### Calculated work function and surface energy for films that contain tungsten

The work function and surface energy in the following table were computed in SIESTA with PBE, for 11 films that contain tungsten.

\begin{tabular}{lrrrr}
\hline
crystal & crystal structure & film & work function (eV) & surface energy (J/m²) \\
\hline
ReWB(110) & Fmmm & 4.0 Å & 4.0 & 3.32 \\
W3Mo(010) & Immm & 4.5 Å & 4.3 & 3.18 \\
NbW2Mo3(010) & Cmm2 & 9.0 Å & 4.2 & 3.01 \\
AgW4(010) & Fmmm & 6.7 Å & 4.5 & 2.79 \\
WB(110) & I4\_1/amd & 5.6 Å & 4.7 & 2.66 \\
TaWN2(11-20) & P-6m2 & 4.4 Å & 3.8 & 2.58 \\
CoWP(010) & Pnma & 5.6 Å & 4.7 & 2.58 \\
WMoC(100) & I-4m2 & 4.3 Å & 3.8 & 2.31 \\
W2Si3Ge(110) & P4mm & 4.6 Å & 4.5 & 2.08 \\
TiAl4W(010) & Amm2 & 7.7 Å & 4.1 & 1.81 \\
TiGa6W(010) & C2/m & 9.5 Å & 4.2 & 1.30 \\
\hline
\end{tabular}

Knowing the work function of one of these crystals doesn't tell you much about its surface energy.